# Results for tellurium-doped crystals that contain sulfur: change in volume per atom, distance to the site's neighbours and gap between filled and empty levels

We ran LDA calculations in CP2K for 10 tellurium-doped crystals that contain sulfur. The table gives the resulting change in volume per atom, distance to the site's neighbours and gap between filled and empty levels for each of them.

```
crystal,crystal structure,defect,change in volume (%),mean distance to neighbours (Å),gap between filled and empty levels (eV)
HgS,zinc blende,"Te-doped, cell of 32 atoms",1.96,2.75,0.0
TiSnSeS3,P3m1,"Te-doped, cell of 24 atoms",2.36,2.78,0.0
ZrSnS4,P2/m,"Te-doped, cell of 24 atoms",3.38,2.91,0.0
MoS2,P6_3/mmc,"Te-doped, cell of 24 atoms",3.53,2.69,0.6
MoSeS,P-6m2,"Te-doped, cell of 24 atoms",3.49,2.70,0.6
SnS2,Fd-3m,"Te-doped, cell of 48 atoms",1.42,2.83,0.6
Cd6SeS5,Cm,"Te-doped, cell of 24 atoms",2.69,2.73,0.7
ZnCdSeS,R3m,"Te-doped, cell of 28 atoms",1.61,2.63,1.0
GaS,R-3m,"Te-doped, cell of 52 atoms",1.98,2.58,1.4
ZnS,P6_3mc,"Te-doped, cell of 48 atoms",1.69,2.51,1.6
```

- The largest distance to the site's neighbours in the table belongs to Te-doped ZrSnS4, with 2.91 Å, and the smallest to Te-doped ZnS, with 2.51 Å.
- In most cases, the crystal with the larger gap between filled and empty levels has the smaller distance to the site's neighbours.
- An exception: Te-doped SnS2 has a gap between filled and empty levels of 0.6 eV and Te-doped HgS one of 0.0 eV, so the gap between filled and empty levels of Te-doped SnS2 is larger. Even so, the distance to the site's neighbours of Te-doped SnS2 (2.83 Å) is larger than that of Te-doped HgS (2.75 Å).
- Averaged over the 3 crystals that contain tin, the distance to the site's neighbours is 2.84 Å. For the remaining crystals the mean is 2.66 Å.